For 9 crystals that contain aluminium, the minimum optical phonon frequency and volume per atom were calculated with r2SCAN using VASP, and the results are collected in the table below.

| crystal | min. optical phonon at Γ (cm⁻¹) | volume per atom (Å³) |
|---|---|---|
| AlBP2 (P-4m2) | 204.5 | 15.8 |
| Al4Ni3Ru (P4/mmm) | 165.2 | 12.1 |
| KAlC2O6 (R-3) | 131.2 | 11.4 |
| GaAlP2 (I-42d) | 118.9 | 20.4 |
| AlInAsP (Pmn2_1) | 66.7 | 24.2 |
| AlCuSeS (R3m) | 63.0 | 20.2 |
| Al2GaSbP2 (P3m1) | 60.1 | 23.2 |
| AlCuCl4 (P-42c) | 33.7 | 24.4 |
| SrAl2Bi2 (P6_3/mmc) | 30.9 | 32.2 |

SrAl2Bi2 tops the table for volume per atom with 32.2 Å³, while KAlC2O6 comes last with 11.4 Å³. The volume per atom and the minimum optical phonon frequency broadly move in opposite directions: crystals with a larger volume per atom mostly show a lower minimum optical phonon frequency. For AlBP2 and KAlC2O6 the pattern is reversed: AlBP2 has the larger volume per atom (15.8 Å³ vs 11.4 Å³) but the higher minimum optical phonon frequency (204.5 cm⁻¹ vs 131.2 cm⁻¹).